**Elastic constant C44, shear modulus, Poisson's ratio and elastic constant C13 of crystals that contain tungsten**

The table below contains 13 crystals that contain tungsten. For each of them it gives the elastic constant C44, shear modulus, Poisson's ratio and elastic constant C13, which were calculated with PET-OMat-S using UPET.

| crystal | structure | C44 (GPa) | shear modulus (GPa) | Poisson's ratio | C13 (GPa) |
|---|---|---|---|---|---|
| CrW3Mo2N6 | R3 | 269 | 217 | 0.23 | 197.5 |
| Cr4WMo3N8 | P-3m1 | 249 | 185 | 0.22 | 219.8 |
| HfWCN | R3m | 180 | 153 | 0.28 | 197.4 |
| TiNbWC2 | R3m | 115 | 128 | 0.27 | 150.7 |
| WMoB | P3m1 | 123 | 124 | 0.30 | 183.4 |
| TiTaCo9W | P3m1 | 107 | 121 | 0.27 | 105.8 |
| RuWSi | P-62m | 102 | 114 | 0.31 | 181.6 |
| Co3W3SiGe2 | P-62m | 125 | 108 | 0.30 | 185.3 |
| Cr2W3N5 | P-6m2 | 27 | 89 | 0.33 | 91.9 |
| VWSi | I4mm | 78 | 84 | 0.33 | 164.8 |
| Pt2WMo5 | P-4m2 | 55 | 77 | 0.36 | 169.1 |
| Ti3W5 | R32 | 74 | 65 | 0.36 | 179.4 |
| TiWSi2 | R-3m | 96 | 46 | 0.35 | 128.6 |

Among the crystals, 3 contain chromium. Their mean Poisson's ratio is 0.26, compared with 0.31 for the others. Looking at the shear modulus and the Poisson's ratio side by side, one tends to fall as the other rises. Not every pair follows the trend. HfWCN, whose shear modulus is higher than that of TiTaCo9W (153 GPa versus 121 GPa), has a Poisson's ratio of 0.28, which is higher than the 0.27 found for TiTaCo9W.